**Screening results: effective electron mass, transverse speed of sound, band gap and shear modulus for crystals that contain oxygen**

For this screening we calculated the effective electron mass, transverse speed of sound, band gap and shear modulus of 14 crystals that contain oxygen using PBEsol as implemented in Quantum ESPRESSO, and the results are collected in the table.

\begin{tabular}{lrrrr}
\hline
crystal & electron mass (mₑ) & transverse speed of sound (km/s) & band gap (eV) & shear modulus (GPa) \\
\hline
BeWO4 (F-43m) & 2.9 & 2.82 & 4.7 & 28.2 \\
La2ScAlO6 (Cm) & 0.6 & 3.17 & 3.1 & 49.4 \\
KBa2BrO6 (Fm-3m) & 0.6 & 2.71 & 1.5 & 40.1 \\
BPO4 (I-4) & 0.6 & 4.66 & 7.3 & 59.7 \\
SnSiO4 (C222\_1) & 0.5 & 2.07 & 3.0 & 15.5 \\
YAlO3 (R32) & 0.5 & 4.06 & 4.2 & 79.4 \\
SrHfO3 (cubic perovskite) & 0.5 & 3.70 & 3.7 & 103.4 \\
LiAlO2 (I4\_1/amd) & 0.4 & 6.15 & 6.0 & 132.3 \\
Ba2SeO (P4/mmm) & 0.4 & 2.31 & 1.4 & 28.0 \\
KNa3O2 (Pn-3m) & 0.3 & 2.45 & 1.5 & 14.3 \\
MgGa2O4 (spinel) & 0.3 & 3.87 & 3.3 & 77.5 \\
MgZnGa4O8 (F-43m) & 0.3 & 3.74 & 2.8 & 79.0 \\
Na3AgO (Pm-3m) & 0.2 & 2.43 & 0.3 & 19.4 \\
MgZn2CdO4 (I-42m) & 0.2 & 2.46 & 0.8 & 32.7 \\
\hline
\end{tabular}

There is a general tendency for a higher shear modulus to come with a higher transverse speed of sound, with some exceptions. An exception to this trend shows up with BPO4 and SrHfO3. Although BPO4 has the higher transverse speed of sound of the two (4.66 km/s against 3.70 km/s), its shear modulus is lower, at 59.7 GPa against 103.4 GPa. The same happens with KNa3O2 and Ba2SeO. Although KNa3O2 has the higher transverse speed of sound of the two (2.45 km/s versus 2.31 km/s), its shear modulus is lower, with 14.3 GPa for KNa3O2 against 28.0 GPa for Ba2SeO. Splitting the table helps here: crystals that contain aluminium (3 of them) average 87.0 GPa in shear modulus, the remaining ones 45.3 GPa. At the top of the range, the shear modulus of LiAlO2 is highest, at 132.3 GPa. At the bottom sits KNa3O2, with 14.3 GPa.